## Calculated volume per atom, formation energy and band gap for crystals of space group I-42m

Here are 6 crystals of space group I-42m together with their volume per atom, formation energy and band gap. These values are calculated, not measured: the method is r2SCAN+D3(BJ), and the program is VASP.

```
crystal   volume per atom (Å³)  formation energy (eV/atom)  band gap (eV)
AlPO4                     11.7                      -2.575          5.680
NaAg2PS4                  21.8                      -0.578          2.116
LiAg2PS4                  20.7                      -0.568          2.093
CsAg2PS4                  23.8                      -0.620          1.646
RbAg2PS4                  22.7                      -0.647          1.616
KAg2PS4                   22.0                      -0.654          1.579
```

The largest band gap in the table belongs to AlPO4 (5.680 eV). The smallest belongs to KAg2PS4 (1.579 eV). Comparing the columns, crystals with a larger band gap mostly have a smaller volume per atom. Compare CsAg2PS4 and KAg2PS4. CsAg2PS4 has the larger band gap, 1.646 eV against 1.579 eV. But its volume per atom, 23.8 Å³, is larger than the 22.0 Å³ of KAg2PS4. The series LiAg2PS4 2.093 eV, NaAg2PS4 2.116 eV, KAg2PS4 1.579 eV, RbAg2PS4 1.616 eV, CsAg2PS4 1.646 eV changes only one element, moving down a group, but the band gap neither rises nor falls throughout.